Take 7 crystals that contain tantalum. Their minimum direct gaps were worked out with HSEsol in the unnamed code, and that is what the table shows. The geometries used here come from an earlier relaxation with PBE. The mean atomic mass column is different from the others, since it comes straight from the formula rather than from any calculation.

| crystal | structure | mean atomic mass (u) | minimum direct gap (eV) |
|---|---|---|---|
| YTaO4 | P-4m2 | 55.64 | 4.19 |
| Ta2O5 | Pmmn | 63.13 | 4.43 |
| TaSbO5 | I4mm | 54.67 | 3.57 |
| Ca2TaTlO6 | P4/mmm | 56.15 | 4.07 |
| KSc2TaO6 | P4mm | 40.60 | 3.68 |
| Y2TaAsO8 | Cm | 46.81 | 4.76 |
| LaTaO4 | P-4m2 | 63.98 | 4.12 |

If you try to line up the mean atomic masses against the minimum direct gaps, no clear pattern comes out for these crystals. Y2TaAsO8 comes out with the largest minimum direct gap in the table, 4.76 eV, while TaSbO5 has the smallest, 3.57 eV.